### Outward shift of the neighbours, defect formation energy, density of states near the Fermi level and maximum shift of a host atom of point defects in crystals that contain tin: calculated values

Below are the outward shift of the neighbours, defect formation energy, density of states near the Fermi level and maximum shift of a host atom of 9 point defects in crystals that contain tin, all calculated with PBEsol using VASP.

\begin{tabular}{lrrrrrr}
\hline
crystal & crystal structure & defect & mean outward shift of neighbours (Å) & defect formation energy (eV) & DOS within 0.4 eV of the Fermi level (states/eV per atom) & max. shift of a host atom (Å) \\
\hline
Si5GeSnC5 & P3m1 & C vacancy (site 3 of 5), cell of 35 atoms & -0.134 & 2.556 & 0.217 & 0.76 \\
Sn & P6\_3/mmc & Sn vacancy (site 1 of 2), cell of 31 atoms & -0.551 & 1.801 & 0.321 & 0.81 \\
YAuSn & P6\_3mc & Au vacancy, cell of 35 atoms & -0.097 & 1.696 & 0.204 & 0.11 \\
PtSnTe4 & P2/m & Te vacancy (next to 1 Pt and 2 Sn), cell of 23 atoms & 0.031 & 1.319 & 0.463 & 0.35 \\
Si2GeSnC2 & Cm & Sn-on-Ge antisite, cell of 36 atoms & 0.123 & 1.256 & 0.130 & 0.15 \\
AuSn & NiAs type & Sn vacancy, cell of 31 atoms & 0.042 & 1.183 & 0.368 & 0.11 \\
Si5Sn & P-3m1 & Si vacancy (site 5 of 5), cell of 35 atoms & -0.571 & 0.763 & 0.174 & 1.99 \\
Cu2SnBi & P-6m2 & Bi-on-Sn antisite, cell of 32 atoms & 0.050 & 0.185 & 0.366 & 0.05 \\
Si2Sn & P3m1 & Si-on-Sn antisite (site 2 of 4), cell of 36 atoms & -0.177 & -0.430 & 0.098 & 0.19 \\
\hline
\end{tabular}

Of the crystals in the table, the Sn-on-Ge antisite in Si2GeSnC2 has the largest outward shift of the neighbours, at 0.123 Å, and the Si vacancy in Si5Sn has the smallest outward shift of the neighbours, at -0.571 Å. Crystals with a larger maximum shift of a host atom mostly have a smaller outward shift of the neighbours. The Sn-on-Ge antisite in Si2GeSnC2 does not follow this: its maximum shift of a host atom is larger than that of the Au vacancy in YAuSn (0.15 Å against 0.11 Å), yet its outward shift of the neighbours is larger (0.123 Å against -0.097 Å).